Table of gap between filled and empty levels and defect formation energy for point defects in crystals that contain gallium

This table covers 10 point defects in crystals that contain gallium. For each of them it gives the gap between filled and empty levels and defect formation energy. The values come from PBEsol calculations run in Quantum ESPRESSO.

```
crystal     crystal structure                                                               defect  gap between filled and empty levels (eV)  defect formation energy (eV)
GaAlP2                   P3m1                                   P-on-Ga antisite, cell of 36 atoms                                      0.26                           2.5
Ga2SbP                  P-4m2  Sb vacancy, +1% biaxial strain in the (001) plane, cell of 31 atoms                                      0.00                           2.0
AlGa2AsP2                  Cm                                   P-on-As antisite, cell of 36 atoms                                      1.39                          −0.2
Al2Ga4SbP5                 Cm                            P vacancy (site 4 of 5), cell of 23 atoms                                      0.00                           2.8
Ga2InAs2P                Imm2                                   As-on-P antisite, cell of 30 atoms                                      0.27                           0.1
Sc5GaN6                 P-6m2                            N vacancy (site 4 of 4), cell of 35 atoms                                      0.00                           2.5
GaAlSb2                    Pm                           Sb vacancy (site 3 of 6), cell of 23 atoms                                      0.00                           3.1
Al2GaIn3N6               P3m1                    Ga-on-Al antisite (site 1 of 2), cell of 36 atoms                                      0.56                           1.6
Ga2CdO4                spinel                                     H interstitial, cell of 29 atoms                                      0.00                           1.4
Al2GaInO6                  R3                    In-on-Al antisite (site 2 of 2), cell of 40 atoms                                      3.04                           4.4
```

The 3 crystals that contain indium have a mean gap between filled and empty levels of 1.29 eV. The others have a mean of 0.24 eV. Sorting the crystals by defect formation energy does not put them in any clear order of gap between filled and empty levels. The energies are for neutral defects. The pure elements serve as the source and sink of exchanged atoms.